## Table of calculated minimum direct gaps: crystals of space group P-43m that contain nitrogen

We calculate the minimum direct gaps of 7 crystals of space group P-43m that contain nitrogen with PBE0, using VASP, and collect the values in the table below. All calculations use structures relaxed beforehand with PBEsol. The mean atomic mass column derives from the formula of each crystal, not from the calculations.

\begin{tabular}{lrr}
\hline
crystal & mean atomic mass (u) & minimum direct gap (eV) \\
\hline
GaIn3N4 & 59 & 1.69 \\
Cu4BrN & 58 & 2.82 \\
Y3GaN4 & 49 & 2.23 \\
Cu4NF & 48 & 1.91 \\
Ga3InN4 & 48 & 2.91 \\
Sc3GaN4 & 33 & 4.06 \\
GaAl3N4 & 26 & 5.39 \\
\hline
\end{tabular}

Of all entries, GaAl3N4 reaches the largest minimum direct gap (5.39 eV), while GaIn3N4 shows the smallest (1.69 eV). Crystals with a higher mean atomic mass mostly have a smaller minimum direct gap. Cu4BrN departs from this tendency: its mean atomic mass is higher than that of Cu4NF (58 u against 48 u), yet its minimum direct gap is larger (2.82 eV against 1.91 eV).